The table below lists density of states near the Fermi level, formation energy, density and volume per atom for 15 crystals of space group P-6m2 that contain tungsten, all calculated with PBEsol in VASP.

| crystal | DOS within 0.2 eV of the Fermi level (states/eV per atom) | formation energy (eV/atom) | density (g/cm³) | volume per atom (Å³) |
|---|---|---|---|---|
| ScTi6W | 1.31 | 0.11 | 6.3 | 17.0 |
| TaWMo2P4 | 0.81 | -0.06 | 7.9 | 17.8 |
| W2Mo3N5 | 0.57 | -0.45 | 12.0 | 10.0 |
| AlW2N3 | 0.29 | -0.51 | 12.4 | 9.8 |
| NbW4C5 | 0.26 | -0.23 | 14.1 | 10.5 |
| Co6RuW | 1.10 | -0.01 | 12.0 | 11.0 |
| VW4C5 | 0.32 | -0.22 | 13.9 | 10.1 |
| W2SiC | 0.32 | -0.05 | 13.6 | 12.4 |
| TaCu6W | 0.76 | 0.29 | 12.1 | 12.8 |
| HfW4C5 | 0.36 | -0.20 | 15.1 | 10.7 |
| WMo2C3 | 0.19 | -0.23 | 11.1 | 10.2 |
| TaWMo2C4 | 0.29 | -0.07 | 10.4 | 12.1 |
| Nb2WCN2 | 0.27 | -0.78 | 10.7 | 10.6 |
| TaW4C5 | 0.26 | -0.24 | 15.4 | 10.5 |
| Ta2WN3 | 0.36 | -0.99 | 15.5 | 10.5 |

The formation energy and the volume per atom tend to go up together: where the formation energy is higher, the volume per atom is mostly larger as well. Look at VW4C5 and Nb2WCN2 to see that the rule is not strict: VW4C5 has a higher formation energy (-0.22 eV/atom against -0.78 eV/atom), but a smaller volume per atom (10.1 Å³ against 10.6 Å³).